**Computed defect formation energy, outward shift of the neighbours, maximum shift of a host atom and maximum atomic spin moment for iron vacancies**

I calculated the defect formation energy, outward shift of the neighbours, maximum shift of a host atom and maximum atomic spin moment of 16 iron vacancies with PBEsol in the unnamed code and list the results in the table below.

```
crystal     crystal structure                                                                 defect  defect formation energy (eV)  mean outward shift of neighbours (Å)  max. shift of a host atom (Å)  max. spin moment of an atom (μB)
TiFeO3                    R-3                                           Fe vacancy, cell of 39 atoms                         0.290                                  0.11                           0.15                               3.4
KFe2As2                I4/mmm                                           Fe vacancy, cell of 24 atoms                         0.957                                 −0.05                           0.13                               1.4
FeNi4Pd2Pt               Pmm2  Fe vacancy, −0.5% biaxial strain in the (010) plane, cell of 31 atoms                         1.878                                 −0.02                           0.12                               2.9
LiLa2FeO6                 R-3                                           Fe vacancy, cell of 39 atoms                        10.634                                  0.02                           0.11                               2.2
FeNi3B4                    Pm                                           Fe vacancy, cell of 31 atoms                         2.340                                  0.01                           0.11                               0.5
Fe6PdPt                P4/mmm                             Fe vacancy (site 2 of 2), cell of 31 atoms                         1.597                                 −0.04                           0.10                               2.7
Fe12PdPt3              I4/mmm                   Fe vacancy (next to 8 Fe and 4 Pt), cell of 31 atoms                         1.599                                 −0.04                           0.10                               2.8
FeP                      Pnma                                           Fe vacancy, cell of 31 atoms                         1.887                                 −0.03                           0.09                               0.6
FeCo2NiB2                  Cm                                           Fe vacancy, cell of 35 atoms                         1.836                                 −0.04                           0.08                               1.9
MnFe6Co                  Amm2                             Fe vacancy (site 1 of 4), cell of 31 atoms                         2.123                                 −0.07                           0.08                               2.5
AlFe3              Cu3Au type                                           Fe vacancy, cell of 31 atoms                         1.917                                 −0.02                           0.07                               2.4
MnFe3                  P4/mmm                   Fe vacancy (next to 4 Fe and 4 Mn), cell of 31 atoms                         2.360                                 −0.06                           0.06                               2.4
Fe                        bcc                                           Fe vacancy, cell of 31 atoms                         2.510                                 −0.06                           0.06                               2.3
Fe6AuPt                P4/mmm                   Fe vacancy (next to 8 Fe and 4 Pt), cell of 31 atoms                         1.752                                 −0.03                           0.03                               2.7
FeNiPt2                P4/mmm                                           Fe vacancy, cell of 31 atoms                         1.366                                 −0.01                           0.03                               3.2
ZrFe2             cubic Laves                                           Fe vacancy, cell of 23 atoms                         2.361                                 −0.01                           0.02                               1.7
```

The Fe vacancy in TiFeO3 shows the largest outward shift of the neighbours in the table, 0.11 Å, while the Fe vacancy in MnFe6Co shows the smallest, −0.07 Å. Sorting the crystals by outward shift of the neighbours reveals no clear pattern in the maximum shift of a host atom. Defect energies are given for neutral defects, with atoms exchanged with the pure elements.